## Computed volume per atom and density of crystals of space group Pmna

The values in the table were obtained from PBEsol calculations in the unnamed plane-wave code and cover the volume per atom and density of 8 crystals of space group Pmna. The column for mean atomic mass was filled in from the formulas, not from the calculations.

```
crystal     volume per atom (Å³)  mean atomic mass (u)  density (g/cm³)
CdTe5                     30.734                   125              6.8
HgTe5                     30.941                   140              7.5
ZnTe5                     27.595                   117              7.1
ZrTiTa2W2                 17.605                   145             13.7
GeSb                      23.555                    97              6.9
Al5CuO8                    9.252                    23              4.2
Nb2Co2CuAg                13.827                    79              9.5
Y2MnCo2Ni                 14.789                    68              7.7
```

A larger volume per atom tended to go with a higher mean atomic mass in this set. CdTe5 did not follow this tendency. Its volume per atom was larger than that of ZrTiTa2W2 (30.734 Å³ against 17.605 Å³), yet its mean atomic mass was lower, at 125 u against 145 u. Along the series ZnTe5 27.595 Å³, CdTe5 30.734 Å³, HgTe5 30.941 Å³, in which one element moved down its group while the rest stayed the same, every step raised the volume per atom. We compared the 3 crystals that contain tellurium with the rest: their mean volume per atom was 29.757 Å³, compared with 15.806 Å³ for the others.